### Films that contain indium, with calculated band gap and electron affinity

For 17 films that contain indium, the band gap and electron affinity given here were computed at the PBEsol level using SIESTA 5.4.2. Before these calculations, all structures were relaxed with PBE.

| crystal | crystal structure | film | band gap (eV) | electron affinity (eV) |
|---|---|---|---|---|
| GaInO3(0001) | R-3 | 9.5 Å | 1.67 | 4.63 |
| In5AsP4(100) | Imm2 | 6.4 Å | 0.66 | 4.43 |
| GaInP2(11-20) | P3m1 | 4.0 Å | 1.90 | 3.71 |
| Al2GaIn2Sb5(100) | Imm2 | 9.1 Å | 0.91 | 3.73 |
| YInN2(100) | P4/nmm | 6.9 Å | 0.26 | 3.50 |
| AlIn4SbP4(010) | Cm | 6.3 Å | 0.58 | 4.53 |
| Ga3InAs4(010) | Cm | 6.2 Å | 0.93 | 4.31 |
| AgInTe2(11-20) | R3m | 9.3 Å | 0.57 | 4.43 |
| In2TeS(100) | Pmn2_1 | 6.4 Å | 0.41 | 4.90 |
| In2Ge2O7(110) | C2/m | 5.3 Å | 1.40 | 5.81 |
| YAl2InN4(11-20) | P3m1 | 8.5 Å | 1.38 | 2.93 |
| Ga2In3AsP4(11-20) | R3m | 8.2 Å | 1.31 | 3.81 |
| Al3InSb2P2(010) | Cm | 6.3 Å | 0.30 | 4.77 |
| YScInN3(010) | Imm2 | 4.7 Å | 1.43 | 2.31 |
| GaInSbAs(11-20) | R3m | 4.4 Å | 1.31 | 3.66 |
| In2MoO6(001) | P4_2/mnm | 19.3 Å | 0.86 | 3.66 |
| InCu3O2(0001) | R-3m | 6.5 Å | 0.90 | 3.88 |

The band gaps range from 0.26 eV for YInN2(100) to 1.90 eV for GaInP2(11-20). The band gaps and electron affinities listed here do not follow each other in any evident way. For In2Ge2O7(110) the band gap is 1.40 eV and the electron affinity 5.81 eV. For YAl2InN4(11-20) the values are 1.38 eV and 2.93 eV, so only the electron affinity differs appreciably. The 6 crystals that contain gallium have a mean band gap of 1.34 eV, compared with 0.80 eV for the others.